Calculated with PBEsol in VASP, the electronic permittivity, maximum zone-centre phonon frequency without LO shift and birefringence of 8 crystals that contain aluminium are collected in the table below.

```
crystal	structure	electronic relative permittivity	max. phonon at Γ, no LO shift (cm⁻¹)	birefringence, extraordinary less ordinary index
ZnAl2Se4	spinel	8.200	383.8	0.00
YAl2InN4	I-4	6.244	672.8	-0.06
AlN	P6_3/mmc	4.667	688.0	0.10
Al2Ga3InN6	P31m	5.685	732.4	0.03
ScAl5N6	R3	5.036	742.3	0.06
ZnAl2O4	spinel	3.456	754.5	0.00
AlPO4	P3_221	2.408	1198.9	0.01
AlB5N6	P3m1	4.846	1245.0	0.05
```

Maximum zone-centre phonon frequency without LO shift ranges from 383.8 cm⁻¹ for ZnAl2Se4 to 1245.0 cm⁻¹ for AlB5N6. As a rule, a higher maximum zone-centre phonon frequency without LO shift goes with a lower electronic permittivity in this table, though not in every case. Not every pair follows this. For ScAl5N6, the maximum zone-centre phonon frequency without LO shift is higher than for AlN (742.3 cm⁻¹ against 688.0 cm⁻¹), but the electronic permittivity is higher (5.036 against 4.667).